**Point defects in crystals that contain nitrogen and their distance to the site's neighbours and substitution energy**

Each of the 9 point defects in crystals that contain nitrogen below appears with its distance to the site's neighbours and substitution energy, computed with PET-OMat-S in UPET.

```json
[
  {"crystal": "YScInN3", "crystal structure": "Imm2", "defect": "Ti-doped, cell of 54 atoms", "mean distance to neighbours (Å)": 2.246, "substitution energy (eV)": -3.733},
  {"crystal": "WMoN2", "crystal structure": "P-3m1", "defect": "Hf-doped, cell of 36 atoms", "mean distance to neighbours (Å)": 2.212, "substitution energy (eV)": -2.316},
  {"crystal": "LiRuN", "crystal structure": "P6_3mc", "defect": "Mn-doped, +1.6% biaxial strain in the (0001) plane, cell of 24 atoms", "mean distance to neighbours (Å)": 1.786, "substitution energy (eV)": -0.598},
  {"crystal": "YSc4InN6", "crystal structure": "C2/m", "defect": "Zr-doped, cell of 36 atoms", "mean distance to neighbours (Å)": 2.264, "substitution energy (eV)": -0.050},
  {"crystal": "TaNbN2", "crystal structure": "P-6m2", "defect": "V-doped, cell of 36 atoms", "mean distance to neighbours (Å)": 2.173, "substitution energy (eV)": 0.142},
  {"crystal": "Mg3WN4", "crystal structure": "Pmn2_1", "defect": "V-doped, cell of 32 atoms", "mean distance to neighbours (Å)": 1.832, "substitution energy (eV)": 0.836},
  {"crystal": "LaTiNO2", "crystal structure": "I2_12_12_1", "defect": "Zr-doped, cell of 30 atoms", "mean distance to neighbours (Å)": 2.170, "substitution energy (eV)": 1.306},
  {"crystal": "ZrSi2Ge3N8", "crystal structure": "R-3m", "defect": "Se-doped, cell of 28 atoms", "mean distance to neighbours (Å)": 2.195, "substitution energy (eV)": 2.986},
  {"crystal": "Hf2NbCN2", "crystal structure": "P3m1", "defect": "Mo-doped, cell of 24 atoms", "mean distance to neighbours (Å)": 2.276, "substitution energy (eV)": 3.045}
]
```

At 2.276 Å, the distance to the site's neighbours of Mo-doped Hf2NbCN2 is the largest in the table, while Mn-doped LiRuN has the smallest, 1.786 Å. Sorting the entries by substitution energy gives no recognizable pattern in the distance to the site's neighbours.

The defects are neutral, and their energies are for atoms exchanged with the pure elements.